Calculated entropy at 298 K, transverse speed of sound and Grüneisen parameter for crystals of the Cu3Au type that contain palladium

Using VASP 6.6.1 with PBEsol, the entropy at 298 K, transverse speed of sound and Grüneisen parameter were calculated for 17 crystals of the Cu3Au type that contain palladium. The table shows the results.

\begin{tabular}{lrrr}
\hline
crystal & entropy at 298 K (J/(K·mol of atoms)) & transverse speed of sound (km/s) & Grüneisen parameter at 300 K \\
\hline
Pd3Pb & 40.8 & 2.04 & 2.539 \\
Cu3Pd & 32.7 & 2.40 & 2.074 \\
PdIr3 & 36.6 & 2.82 & 2.561 \\
PdPt3 & 39.1 & 1.93 & 2.471 \\
Pd3Rh & 34.7 & 2.53 & 2.268 \\
MgPd3 & 34.2 & 2.24 & 2.020 \\
CuPd3 & 34.4 & 2.31 & 2.201 \\
PdRu3 & 31.9 & 3.77 & 2.599 \\
AuPd3 & 37.8 & 1.93 & 2.320 \\
PdRh3 & 32.7 & 3.21 & 2.322 \\
TiPd3 & 33.0 & 3.08 & 2.295 \\
YPd3 & 37.6 & 2.47 & 2.139 \\
Pd3Ru & 34.3 & 2.84 & 2.365 \\
Pd3Pt & 36.7 & 2.00 & 2.293 \\
Pd3Ir & 35.5 & 2.56 & 2.363 \\
InPd3 & 38.3 & 2.06 & 2.399 \\
Pd3Sn & 37.9 & 2.42 & 2.557 \\
\hline
\end{tabular}

A higher transverse speed of sound mostly goes with a lower entropy at 298 K in this table. PdIr3 goes against this tendency. Its transverse speed of sound is higher than that of Cu3Pd (2.82 km/s against 2.40 km/s), yet its entropy at 298 K, 36.6 J/(K·mol of atoms), is higher than the 32.7 J/(K·mol of atoms) of Cu3Pd.